Unnamed-code calculations with PBEsol supplied the maximum shift of a host atom, outward shift of the neighbours and maximum gap near the Fermi level of the 20 oxygen vacancies tabulated below.

| crystal | crystal structure | defect | max. shift of a host atom (Å) | mean outward shift of neighbours (Å) | max. gap near the Fermi level (eV) |
|---|---|---|---|---|---|
| GaCuO2 | Pna2_1 | O vacancy (site 2 of 2), cell of 31 atoms | 0.84 | −0.23 | 0.42 |
| MgSb2O6 | P4_2/mnm | O vacancy (site 2 of 2), cell of 35 atoms | 0.09 | −0.01 | 0.54 |
| MnCr2O4 | spinel | O vacancy (site 1 of 2), cell of 27 atoms | 0.19 | −0.07 | 0.66 |
| PbSb2S3O3 | Cm | O vacancy (site 1 of 2), cell of 26 atoms | 0.43 | 0.06 | 0.76 |
| InAgSe2O8 | C2/m | O vacancy (site 1 of 3), cell of 35 atoms | 0.42 | −0.19 | 0.82 |
| In2O3 | Ia-3 | O vacancy, cell of 39 atoms | 0.10 | 0.00 | 0.83 |
| Ca2PtO4 | Pbam | O vacancy (next to 4 Ca and 1 Pt), cell of 27 atoms | 0.23 | −0.01 | 0.97 |
| Mg2ZnCdO4 | P4/mmm | O vacancy (next to 2 Cd and 4 Mg), cell of 31 atoms | 0.64 | −0.09 | 1.22 |
| AlInCu2O4 | C2/m | O vacancy (next to 2 Al, 1 Cu and 1 In), −0.5% biaxial strain in the (001) plane, cell of 31 atoms | 0.83 | −0.10 | 1.52 |
| SnO2 | P3_221 | O vacancy, cell of 26 atoms | 0.37 | −0.25 | 1.99 |
| K2Ge2Pb2O7 | P-3 | O vacancy (4-fold site), cell of 25 atoms | 0.58 | −0.08 | 2.03 |
| LuGaO3 | C2/m | O vacancy (site 2 of 3), cell of 29 atoms | 0.35 | −0.35 | 2.14 |
| ZnH2O2 | – | O vacancy, sheet, cell of 34 atoms | 1.12 | −1.12 | 2.28 |
| ZrO2 | Pca2_1 | O vacancy (4-fold site), cell of 23 atoms | 0.08 | 0.00 | 2.29 |
| BaHfSO2 | P4mm | O vacancy, cell of 29 atoms | 0.11 | 0.11 | 2.43 |
| Y2Hf2O7 | C2/m | O vacancy (4-fold site), cell of 32 atoms | 0.15 | 0.02 | 2.60 |
| SrSO3 | P2_1/m | O vacancy (site 1 of 2), cell of 29 atoms | 0.19 | −0.18 | 2.76 |
| La2O3 | P-3m1 | O vacancy (6-fold site), cell of 29 atoms | 0.07 | 0.07 | 3.05 |
| HfGeO4 | P6_3mc | O vacancy (site 2 of 2), cell of 35 atoms | 0.44 | −0.34 | 3.76 |
| LuScSi2O7 | C2 | O vacancy (site 3 of 4), cell of 32 atoms | 0.31 | −0.30 | 3.83 |

The O vacancy in LuScSi2O7 shows the largest maximum gap near the Fermi level in the table (3.83 eV), while the O vacancy in GaCuO2 shows the smallest (0.42 eV). Across these crystals, maximum gaps near the Fermi level and maximum shifts of a host atom vary without evident connection. A mean maximum gap near the Fermi level of 2.93 eV holds for the 3 crystals that contain hafnium. For the remaining crystals it is 1.65 eV. Similar maximum gap near the Fermi level does not imply similar maximum shift of a host atom: the O vacancy in ZnH2O2 (2.28 eV, 1.12 Å) and the O vacancy in ZrO2 (2.29 eV, 0.08 Å) show this.